Values of substitution energy and distance to the site's neighbours for a set of point defects in crystals that contain sulfur

Below are the substitution energy and distance to the site's neighbours of 15 point defects in crystals that contain sulfur, all calculated with r2SCAN+D3(BJ) in the unnamed plane-wave code.

| crystal | crystal structure | defect | substitution energy (eV) | mean distance to neighbours (Å) |
|---|---|---|---|---|
| SnS2 | P6_3mc | Lu-doped, cell of 24 atoms | -2.603 | 2.6396 |
| ZrHf2S6 | P-3m1 | As-doped, cell of 36 atoms | 3.038 | 2.6954 |
| InSbTe2S | R3m | P-doped, cell of 35 atoms | 0.796 | 2.5943 |
| ZrSnS4 | P-3m1 | Ti-doped, cell of 24 atoms | 1.121 | 2.4599 |
| Bi3Te2S | P-3m1 | O-doped, cell of 36 atoms | -0.426 | 2.3228 |
| WS2 | P6_3/mmc | Ge-doped, cell of 24 atoms | 3.980 | 2.6069 |
| NbS2 | P6_3/mmc | As-doped, cell of 24 atoms | 1.945 | 2.5697 |
| MoS2 | R3m | Sb-doped, cell of 48 atoms | 2.550 | 2.7199 |
| GeS2 | P4_2/nmc | Te-doped, cell of 24 atoms | 1.023 | 2.5426 |
| ZrHfTiS6 | P3m1 | P-doped, cell of 36 atoms | 2.953 | 2.5656 |
| GaIn3Se3S | P3m1 | Ge-doped, cell of 32 atoms | 1.696 | 2.6103 |
| Ta2Se3S | P3m1 | I-doped, cell of 24 atoms | 0.008 | 2.8591 |
| TaS2 | R-3m | O-doped, cell of 24 atoms | -1.660 | 2.0786 |
| SiS2 | P2_1/c | Sb-doped, cell of 36 atoms | 2.671 | 2.4810 |
| TiS2 | CdI2 type | Se-doped, cell of 27 atoms | 0.441 | 2.5466 |

The distance to the site's neighbours and the substitution energy don't seem to be related in any clear way here. I-doped Ta2Se3S has the largest distance to the site's neighbours in the table, at 2.8591 Å, and O-doped TaS2 the smallest, at 2.0786 Å. The defect energies are for neutral defects, with atoms exchanged with the pure elements.